### Crystals of space group Fm-3m that contain phosphorus: calculated maximum atomic spin moment and lattice parameter a

The table below lists the maximum atomic spin moment and lattice parameter a of 15 crystals of space group Fm-3m that contain phosphorus, all calculated with PBE in VASP.

```
crystal       max. spin moment of an atom (μB)  a (Å)
Mn3Pt20P6                                  4.2  12.16
La3Ni20P6                                  0.0  11.45
In2Fe21P6                                  2.9  11.25
Mg3Mn20P6                                  1.9  11.24
Mn21In2P6                                  3.2  11.23
Hf6Co8Ni8P7                                0.0  11.23
Mg6Fe16P7                                  1.4  11.18
Mn12Tl2Ni9P6                               0.0  11.12
Ni21Sn2P6                                  0.0  11.10
Mg3Ni20P6                                  0.0  11.09
V2Fe21P6                                   3.0  11.03
Mn3Co20P6                                  3.6  10.97
Co3Ni20P6                                  2.1  10.97
Mn6Ni16P7                                  3.5  10.96
V6Ni16P7                                   1.1  10.94
```

The lattice parameter a and the maximum atomic spin moment do not appear to be connected in any evident way here. Grouping by whether they contain nickel, we find a mean maximum atomic spin moment of 0.8 μB for the 8 that do and 2.9 μB for those that do not. Compare Mg3Mn20P6 with Hf6Co8Ni8P7. The lattice parameter a is almost equal (11.24 Å against 11.23 Å), while the maximum atomic spin moment is 1.9 μB for the one and 0.0 μB for the other.